We report the gap between filled and empty levels and maximum atomic spin moment of 10 point defects in crystals that contain oxygen, calculated at the LDA level with CP2K. Structural relaxation was done separately, with HSE06.

| crystal | crystal structure | defect | gap between filled and empty levels (eV) | max. spin moment of an atom (μB) |
|---|---|---|---|---|
| SnO2 | Pa-3 | Mn-doped, cell of 48 atoms | 0.9 | 2.963 |
| GeO2 | P3_121 | Fe-doped, cell of 27 atoms | 0.7 | 3.158 |
| MgAl2O4 | Cmcm | Ni-doped, cell of 70 atoms | 0.6 | 0.716 |
| KZn2BBr2O3 | R32 | As-doped, cell of 36 atoms | 0.5 | 0.659 |
| MgVO3 | Cmcm | S-doped, cell of 40 atoms | 0.4 | 1.167 |
| Y2O3 | C2/m | Ge-doped, cell of 45 atoms | 0.2 | 1.258 |
| ZnGeO3 | Pnma | P-doped, cell of 40 atoms | 0.2 | 0.606 |
| InAgSe2O8 | C2/m | F-doped, cell of 48 atoms | 0.2 | 0.416 |
| Ti3PbO7 | P2_1/m | Ag-doped, cell of 44 atoms | 0.1 | 0.366 |
| Ti4Bi2O11 | C2/m | P-doped, cell of 34 atoms | 0.1 | 0.343 |

As a general tendency, the gap between filled and empty levels is larger in crystals whose maximum atomic spin moment is larger. The trend does not hold for Ge-doped Y2O3 and As-doped KZn2BBr2O3. Although Ge-doped Y2O3 has the larger maximum atomic spin moment (1.258 μB versus 0.659 μB), its gap between filled and empty levels of 0.2 eV is smaller than the 0.5 eV of As-doped KZn2BBr2O3.